Films that contain zinc and their calculated electron affinity, ionisation energy and band gap

For this numerical experiment the electron affinity, ionisation energy and band gap of 8 films that contain zinc were calculated with r2SCAN+D4, using the unnamed code, and the results are collected in the following table. The crystal structures were taken from an earlier relaxation with r2SCAN.

| crystal | crystal structure | film | electron affinity (eV) | ionisation energy (eV) | band gap (eV) |
|---|---|---|---|---|---|
| HgZnTe2(11-20) | R3m | 4.4 Å | 3.5 | 5.4 | 1.9 |
| MgZn2Cd3O6(10-10) | P31m | 15.2 Å | 4.7 | 5.8 | 1.1 |
| MgZn3Cd2O6(10-10) | P31m | 15.3 Å | 4.4 | 5.8 | 1.4 |
| Zn2BeSe2S(11-20) | P3m1 | 9.5 Å | 3.2 | 6.0 | 2.8 |
| ZnSe(11-20) | wurtzite | 6.1 Å | 3.4 | 6.2 | 2.8 |
| ZnCd2S3(100) | C2 | 6.0 Å | 3.9 | 6.2 | 2.4 |
| MgZn4S5(100) | Imm2 | 5.7 Å | 3.2 | 6.3 | 3.1 |
| MgZnSe2(11-20) | P3m1 | 8.3 Å | 3.3 | 6.3 | 3.0 |

The band gap of MgZn4S5(100), 3.1 eV, is the largest in the set, whereas that of MgZn2Cd3O6(10-10), 1.1 eV, is the smallest. The band gap and the electron affinity broadly move in opposite directions, so that crystals whose band gap is larger usually have a smaller electron affinity. An exception to the trend appears when MgZnSe2(11-20) is compared with Zn2BeSe2S(11-20). The band gap of MgZnSe2(11-20), 3.0 eV, is larger than that of Zn2BeSe2S(11-20), 2.8 eV, and still its electron affinity is larger, 3.3 eV against 3.2 eV. For the 3 crystals that contain cadmium, the mean band gap is 1.6 eV, and for all other crystals in the table it is 2.7 eV.